### Table of maximum zone-centre phonon frequency without LO shift, elastic constant C13 and estimated Vickers hardness, crystals that contain nitrogen

Listed: maximum zone-centre phonon frequency without LO shift, elastic constant C13 and estimated Vickers hardness of 9 crystals that contain nitrogen. All values were calculated with PBEsol in VASP 6.6.1.

<table>
<tr><th>crystal</th><th>max. phonon at Γ, no LO shift (cm⁻¹)</th><th>C13 (GPa)</th><th>estimated Vickers hardness (GPa)</th></tr>
<tr><td>In2PN (P-4m2)</td><td>431.4</td><td>75</td><td>5.4</td></tr>
<tr><td>AlGa2P2N (I-4m2)</td><td>512.6</td><td>79</td><td>8.5</td></tr>
<tr><td>Al2GaP2N (I-4m2)</td><td>507.3</td><td>83</td><td>8.8</td></tr>
<tr><td>GaInN2 (R3m)</td><td>647.5</td><td>87</td><td>10.6</td></tr>
<tr><td>InAlN2 (P-4m2)</td><td>627.8</td><td>136</td><td>11.9</td></tr>
<tr><td>AlGa3In2N6 (P31m)</td><td>724.1</td><td>97</td><td>12.9</td></tr>
<tr><td>GeSn2N4 (R3m)</td><td>786.7</td><td>92</td><td>16.5</td></tr>
<tr><td>B4AsPN2 (P-42m)</td><td>964.4</td><td>113</td><td>29.3</td></tr>
<tr><td>B6PN5 (R3)</td><td>1087.7</td><td>67</td><td>44.7</td></tr>
</table>

Crystals with a higher maximum zone-centre phonon frequency without LO shift mostly have a higher estimated Vickers hardness as well. An exception is AlGa2P2N: its maximum zone-centre phonon frequency without LO shift is higher than that of Al2GaP2N (512.6 cm⁻¹ against 507.3 cm⁻¹), yet its estimated Vickers hardness is lower (8.5 GPa against 8.8 GPa). Averaged over the 4 crystals that contain aluminium, the maximum zone-centre phonon frequency without LO shift is 593.0 cm⁻¹. Over the remaining crystals it is 783.5 cm⁻¹. Maximum zone-centre phonon frequency without LO shift: maximum for B6PN5 (1087.7 cm⁻¹), minimum for In2PN (431.4 cm⁻¹).